# Crystals that contain molybdenum: calculated density and mean nearest-neighbour distance

Using MS1 in VASP, we calculated the density and mean nearest-neighbour distance of 10 crystals that contain molybdenum, which the table below summarizes. Unlike the other columns, the mean atomic mass is derived from the formula rather than calculated.

| crystal | structure | mean atomic mass (u) | density (g/cm³) | mean nearest-neighbour distance (Å) |
|---|---|---|---|---|
| TaPt6Mo | P-6m2 | 181 | 19.967 | 2.713 |
| IrMo | Pmma | 144 | 16.486 | 2.701 |
| RuMo | Pmma | 99 | 11.284 | 2.673 |
| MoP | NiAs type | 63 | 7.343 | 2.454 |
| MoP | rock salt | 63 | 7.043 | 2.464 |
| Ti2CuMo | P4/mmm | 64 | 7.030 | 2.691 |
| Ti2GaMo | P4/mmm | 65 | 6.874 | 2.728 |
| AlMo | Cmmm | 61 | 6.739 | 2.690 |
| MoP2 | C2/m | 53 | 6.009 | 2.379 |
| ZrWMoO8 | Cm | 45 | 4.434 | 1.803 |

Ti2GaMo has the largest mean nearest-neighbour distance in the table, and ZrWMoO8 has the smallest mean nearest-neighbour distance. The mean atomic mass mostly increases together with the mean nearest-neighbour distance. The trend does not hold for Ti2CuMo and RuMo. Although the mean nearest-neighbour distance of Ti2CuMo is larger (2.691 Å compared with 2.673 Å), its mean atomic mass is lower, at 64 u against 99 u. TaPt6Mo and Ti2CuMo are close in mean nearest-neighbour distance (2.713 Å versus 2.691 Å) but differ clearly in mean atomic mass (181 u versus 64 u).